Below are the bulk modulus, effective electron mass, density and transverse speed of sound of 11 crystals that contain copper. All values come from calculations with r2SCAN in the unnamed code.

| crystal | bulk modulus (GPa) | electron mass (mₑ) | density (g/cm³) | transverse speed of sound (km/s) |
|---|---|---|---|---|
| TiZnCu2Se2S2 (Fmm2) | 76.46 | 1.2 | 4.726 | 2.135 |
| Rb2CuAuO2 (C2/m) | 21.94 | 1.0 | 5.031 | 1.234 |
| CuScO2 (R-3m) | 149.94 | 0.7 | 4.589 | 3.279 |
| AlGaCu2O4 (R-3m) | 181.54 | 0.6 | 5.749 | 3.643 |
| ScGaCu2O4 (P-3m1) | 158.62 | 0.5 | 5.376 | 3.175 |
| Cu2Se (Pn-3m) | 58.49 | 0.4 | 4.933 | 0.334 |
| Cu4BrCl3 (P-43m) | 54.89 | 0.3 | 4.565 | 1.485 |
| InCu7O4 (C2/m) | 90.65 | 0.2 | 6.104 | 1.124 |
| Ga2CuPS2 (I-4m2) | 85.88 | 0.2 | 4.304 | 3.188 |
| Ga2CuPSeS (C222_1) | 80.50 | 0.1 | 4.731 | 2.944 |
| CuInS2 (P-4m2) | 74.30 | 0.1 | 4.745 | 2.393 |

Taken over the whole table, a higher transverse speed of sound is mostly found together with a higher bulk modulus. The tendency does not hold for InCu7O4 and CuInS2. Of the two, InCu7O4 has the higher bulk modulus (90.65 GPa against 74.30 GPa), while its transverse speed of sound is lower: 1.124 km/s against 2.393 km/s. At 181.54 GPa, the bulk modulus of AlGaCu2O4 is the highest in the set. That of Rb2CuAuO2, 21.94 GPa, is the lowest.